This table gives calculated density and volume per atom for 14 crystals of space group I4/mmm. The method is RPBE, and the calculations were done in VASP 6.6.1. The mean atomic mass is given for reference. It is derived from the formula, not computed.

```
crystal   density (g/cm³)  mean atomic mass (u)  volume per atom (Å³)
H                    0.11                  1.01                  15.8
TiH2                 3.76                 16.63                   7.3
Sc                   2.90                 44.96                  25.8
BaO2                 5.13                 56.44                  18.3
BBr2                 3.46                 56.87                  27.3
SrCu2As2             5.98                 72.91                  20.2
WSi2                 9.61                 80.00                  13.8
BaZn2As2             5.63                 83.59                  24.7
Rb                   1.49                 85.47                  95.4
SrPd2As2             7.11                 90.06                  21.0
Rb3Ba                1.78                 98.43                  91.8
In                   6.63                114.82                  28.8
Sn                   6.88                118.71                  28.7
Sb                   7.18                121.76                  28.1
```

At one end of the volume per atom column stands Rb with 95.4 Å³. At the other end stands TiH2 with 7.3 Å³. In most pairs of crystals, the one with the larger volume per atom also has the higher mean atomic mass. Compare Sc with WSi2. With 25.8 Å³ against 13.8 Å³, Sc has the larger volume per atom. Its mean atomic mass, however, is lower, at 44.96 u against 80.00 u. Rb and Sb also go against the tendency. Rb has the larger volume per atom (95.4 Å³ against 28.1 Å³), yet its mean atomic mass is lower than that of Sb: 85.47 u against 121.76 u.

RPBE typically overestimates volumes slightly. As a result, the densities are slightly lower than measured.